I calculated the lattice parameter a and density of 14 crystals with the Heusler structure with PBEsol, using GPAW, and collected the results in the following table. The mean atomic mass was not calculated in the runs. It was worked out from the chemical formula.

<table>
<tr><th>crystal</th><th>mean atomic mass (u)</th><th>a (Å)</th><th>density (g/cm³)</th></tr>
<tr><td>TiNbSi2</td><td>49</td><td>6.211</td><td>5.46</td></tr>
<tr><td>Li2AgSn</td><td>60</td><td>6.432</td><td>6.00</td></tr>
<tr><td>FeCo2Si</td><td>50</td><td>5.566</td><td>7.77</td></tr>
<tr><td>VCo2Ge</td><td>60</td><td>5.704</td><td>8.64</td></tr>
<tr><td>MnNi2Ge</td><td>61</td><td>5.724</td><td>8.68</td></tr>
<tr><td>MnGaFe2</td><td>59</td><td>3.987</td><td>8.77</td></tr>
<tr><td>NiCu2Sb</td><td>77</td><td>6.032</td><td>9.31</td></tr>
<tr><td>ZrCdAg2</td><td>105</td><td>6.647</td><td>9.49</td></tr>
<tr><td>Al2RhOs</td><td>87</td><td>5.974</td><td>10.81</td></tr>
<tr><td>LuZrRu2</td><td>117</td><td>6.506</td><td>11.29</td></tr>
<tr><td>LiRuPb2</td><td>131</td><td>6.693</td><td>11.58</td></tr>
<tr><td>LiTaRu2</td><td>98</td><td>6.050</td><td>11.70</td></tr>
<tr><td>Ni2OsSi</td><td>84</td><td>5.719</td><td>11.92</td></tr>
<tr><td>CuHg2Bi</td><td>168</td><td>7.070</td><td>12.66</td></tr>
</table>

CuHg2Bi came out with the largest lattice parameter a, 7.070 Å, and MnGaFe2 with the smallest lattice parameter a, 3.987 Å. Crystals with a larger lattice parameter a tended to have a higher mean atomic mass as well.

TiNbSi2 and Ni2OsSi went against this. With 6.211 Å, TiNbSi2 had a larger lattice parameter a than Ni2OsSi, which had 5.719 Å. Even so, the mean atomic mass of TiNbSi2, 49 u, was lower than that of Ni2OsSi, 84 u. A second departure from the tendency appeared for Li2AgSn against Al2RhOs. The larger lattice parameter a belonged to Li2AgSn (6.432 Å, compared with 5.974 Å for Al2RhOs), but the mean atomic mass we calculated for Li2AgSn (60 u) is lower than that for Al2RhOs (87 u). Li2AgSn (6.432 Å) and LuZrRu2 (6.506 Å) were nearly matched in lattice parameter a, but not in mean atomic mass, where Li2AgSn had 60 u and LuZrRu2 had 117 u.